Maximum zone-centre phonon frequency without LO shift and mean nearest-neighbour distance of crystals of space group Cm that contain germanium

The maximum zone-centre phonon frequency without LO shift and mean nearest-neighbour distance of 12 crystals of space group Cm that contain germanium were computed with PET-OMat-S in UPET 0.3.1. The table collects the results.

```
crystal       max. phonon at Γ, no LO shift (cm⁻¹)  mean nearest-neighbour distance (Å)
SiGeN2O                                        968                                 1.72
Si3Ge4Sn2C                                     666                                 2.29
Si7Ge8C                                        652                                 2.30
Ni8Si5Ge3                                      384                                 2.31
GePb2C                                         506                                 2.43
Pt8Si5Ge3                                      383                                 2.45
Hf3Si4Ge7                                      347                                 2.52
GePb6C                                         626                                 2.60
W4MoSi7Ge3                                     399                                 2.62
MnGeSb2TeSe4                                   195                                 2.64
Ge2Bi2Te3S2                                    295                                 2.65
Si2GePb5                                       266                                 2.76
```

SiGeN2O has the highest maximum zone-centre phonon frequency without LO shift, at 968 cm⁻¹, and MnGeSb2TeSe4 the lowest, at 195 cm⁻¹. The maximum zone-centre phonon frequency without LO shift tends to be lower in crystals whose mean nearest-neighbour distance is larger.

Compare GePb6C and Ni8Si5Ge3. The mean nearest-neighbour distance is 2.60 Å for GePb6C and 2.31 Å for Ni8Si5Ge3. The maximum zone-centre phonon frequency without LO shift of GePb6C, 626 cm⁻¹, is nevertheless higher than that of Ni8Si5Ge3, 384 cm⁻¹. A second deviation occurs for W4MoSi7Ge3 and Pt8Si5Ge3. Although the mean nearest-neighbour distance of W4MoSi7Ge3 is larger (2.62 Å against 2.45 Å), its maximum zone-centre phonon frequency without LO shift is higher (399 cm⁻¹ against 383 cm⁻¹). Averaged over the 4 crystals that contain carbon, the maximum zone-centre phonon frequency without LO shift is 612 cm⁻¹. The other crystals average 405 cm⁻¹.